The following table reports calculated change in volume per atom, density of states near the Fermi level and distance to the site's neighbours for 7 lead-doped crystals, obtained with r2SCAN in VASP.

```
crystal,crystal structure,defect,change in volume (%),DOS within 0.4 eV of the Fermi level (states/eV per atom),mean distance to neighbours (Å)
GaB5As3P3,P3m1,"Pb-doped, cell of 36 atoms",5.9,0.083,2.558
ZrHfN2,R-3m,"Pb-doped, cell of 28 atoms",3.3,0.268,2.485
ZrTiSn2,Pmn2_1,"Pb-doped, cell of 32 atoms",0.5,0.502,3.063
Mo,bcc,"Pb-doped, cell of 32 atoms",1.3,0.571,2.838
RuBiO3,R3c,"Pb-doped, cell of 30 atoms",1.2,0.654,2.569
Ti3Co3SiGe2,P-6,"Pb-doped, cell of 27 atoms",3.3,0.656,2.683
Nb3In,Pm-3n,"Pb-doped, cell of 32 atoms",0.3,1.233,2.988
```

- For the majority of entries, a crystal whose distance to the site's neighbours is larger than that of another has a smaller change in volume per atom.
- This trend is not without exceptions. Pb-doped GaB5As3P3 has a larger distance to the site's neighbours than Pb-doped ZrHfN2 (2.558 Å against 2.485 Å), yet its change in volume per atom is larger (5.9 % against 3.3 %).
- The distance to the site's neighbours of Pb-doped GaB5As3P3 (2.558 Å) is close to that of Pb-doped RuBiO3 (2.569 Å), while the change in volume per atom of Pb-doped GaB5As3P3 (5.9 %) departs clearly from that of Pb-doped RuBiO3 (1.2 %).
- The largest change in volume per atom in the table belongs to Pb-doped GaB5As3P3 (5.9 %) and the smallest change in volume per atom to Pb-doped Nb3In (0.3 %).